# Crystals of three elements, calculated density and minimum optical phonon frequency

The table below lists the density and minimum optical phonon frequency of 9 crystals of three elements, all calculated with PBEsol+D3(BJ) in SIESTA 5.4.2.

| crystal | structure | density (g/cm³) | min. optical phonon at Γ (cm⁻¹) |
|---|---|---|---|
| Zn2TeS | P6_3mc | 5.2 | 30.52 |
| KMgSb | P4/nmm | 3.5 | 77.45 |
| Mg5ZnTe6 | P-31m | 5.3 | 51.05 |
| Ca2MgO3 | P-3m1 | 3.5 | 175.44 |
| ZnHgSe2 | R3m | 7.1 | 24.72 |
| Ba2MgO3 | P-3m1 | 5.8 | 68.29 |
| GaAlSb2 | P-4m2 | 5.0 | 52.93 |
| MgHgTe2 | I-42d | 6.0 | 17.62 |
| Al2GaN3 | I-4m2 | 4.3 | 208.11 |

On the whole, crystals with a higher density have a lower minimum optical phonon frequency. The tendency is not without exceptions. It does not hold for Ba2MgO3 against Zn2TeS: density 5.8 g/cm³ against 5.2 g/cm³, but minimum optical phonon frequency 68.29 cm⁻¹ against 30.52 cm⁻¹, so the minimum optical phonon frequency of Ba2MgO3 is higher.